### Table of electron affinity, ionisation energy and minimum direct gap for films with (0001) faces

The table below gives the electron affinity, ionisation energy and minimum direct gap of 14 films with (0001) faces. I calculated all values with PBEsol in VASP.

```
crystal        crystal structure                               film  electron affinity (eV)  ionisation energy (eV)  minimum direct gap (eV)
Rb3Sb(0001)             P6_3/mmc                             11.1 Å                    1.83                   2.118                    0.479
Ba3GaN3(0001)                  –             8 Å, Ga at the surface                    2.37                   2.958                    0.737
Sr3GaN3(0001)             P6_3/m                             10.7 Å                    2.81                   3.510                    0.772
C(0001)                 P6_3/mmc                    6.2 Å, H-capped                    0.90                   3.520                    2.623
Ge4H(0001)                     –   13 Å, H-capped, H at the surface                    4.12                   4.312                    0.187
SiGe(0001)              P6_3/mmc                   12.8 Å, H-capped                    3.63                   4.510                    0.877
Sn(0001)                P6_3/mmc                    7.5 Å, H-capped                    4.37                   4.659                    0.292
Bi(0001)                    R-3m                              3.9 Å                    4.22                   4.691                    0.473
Si(0001)                P6_3/mmc                    6.3 Å, H-capped                    3.63                   4.714                    1.678
Te(0001)                  P3_121                              6.0 Å                    4.90                   5.411                    0.960
Si4Cl(0001)                    –  13 Å, H-capped, Cl at the surface                    4.94                   5.438                    1.120
Sc2O3(0001)                P-3m1                             16.6 Å                    3.27                   6.933                    3.972
SiO2(0001)                P3_121                             12.7 Å                    4.63                   8.367                    3.791
CO2(0001)                 P3_121                              7.7 Å                    3.93                   9.221                    5.512
```

At 4.94 eV, the electron affinity of Si4Cl(0001) is the largest in the set. The smallest electron affinity belongs to C(0001), with 0.90 eV. Where one crystal has a larger electron affinity than another, its ionisation energy is in most cases higher too.

Compared with Sc2O3(0001), Sn(0001) has a larger electron affinity, 4.37 eV against 3.27 eV. Its ionisation energy, however, is lower: 4.659 eV for Sn(0001) and 6.933 eV for Sc2O3(0001). Te(0001) and CO2(0001) also depart from the tendency. Although the electron affinity of Te(0001) is larger, at 4.90 eV compared with 3.93 eV for CO2(0001), its ionisation energy (5.411 eV) is lower than that of CO2(0001) (9.221 eV).